Calculations with r2SCAN in VASP were performed for 11 crystals of the CdI2 type, and the resulting lattice parameter c and density of states near the Fermi level are collected in the table below.

| crystal | c (Å) | DOS within 0.2 eV of the Fermi level (states/eV per atom) |
|---|---|---|
| CoNi2 | 6.077 | 1.0 |
| Sc2C | 5.665 | 0.8 |
| Cr2C | 4.228 | 0.7 |
| Mo2C | 4.650 | 0.5 |
| PdTe2 | 5.251 | 0.5 |
| Al2Pb | 7.428 | 0.5 |
| W2C | 4.643 | 0.4 |
| Nb2N | 4.859 | 0.4 |
| Sn2O | 6.655 | 0.4 |
| CaSi2 | 4.950 | 0.2 |
| Na2F | 5.915 | 0.1 |

The density of states near the Fermi level and the lattice parameter c do not appear to be related in any clear way here. Along Cr2C 0.7 states/eV per atom, Mo2C 0.5 states/eV per atom, W2C 0.4 states/eV per atom, where only one element moves down its group, each step is accompanied by a fall in the density of states near the Fermi level. Of the crystals listed, CoNi2 has the highest density of states near the Fermi level, at 1.0 states/eV per atom, and Na2F the lowest, at 0.1 states/eV per atom.